**Table of density and mean nearest-neighbour distance: crystals of space group Pm**

Calculated with r2SCAN in GPAW 26.7.0: density and mean nearest-neighbour distance of 11 crystals of space group Pm. The mean atomic mass is not a calculated result. It follows from the formula.

| crystal | density (g/cm³) | mean atomic mass (u) | mean nearest-neighbour distance (Å) |
|---|---|---|---|
| Si3GeC2N8 | 3.739 | 20.93 | 1.6033 |
| Cu3PS4 | 4.123 | 43.73 | 2.1818 |
| Zn4SeS3 | 4.484 | 54.58 | 2.3405 |
| V2Co3PtSi2 | 8.956 | 66.24 | 2.3430 |
| NiPtRu2Si4 | 8.691 | 71.03 | 2.3801 |
| Al2In2SbAs2P | 4.641 | 73.27 | 2.4918 |
| Cd4SeS3 | 4.962 | 78.10 | 2.5537 |
| Si5Sn7 | 4.797 | 80.95 | 2.5437 |
| Pt3WSi4 | 12.109 | 110.18 | 2.4539 |
| Hg4SeS3 | 7.462 | 122.19 | 2.5874 |
| Pt4SiPb3 | 14.417 | 178.75 | 2.5772 |

Mostly, the mean atomic mass is higher in crystals whose mean nearest-neighbour distance is larger. Against the trend, Cd4SeS3 has a larger mean nearest-neighbour distance than Pt3WSi4, 2.5537 Å against 2.4539 Å, and a mean atomic mass that is lower, 78.10 u against 110.18 u. Nearly equal mean nearest-neighbour distance (2.5437 Å for Si5Sn7, 2.5772 Å for Pt4SiPb3) comes here with clearly different mean atomic mass, 80.95 u against 178.75 u.

Such calculations leave open whether all of these crystals can be made. Some of them exist only on paper.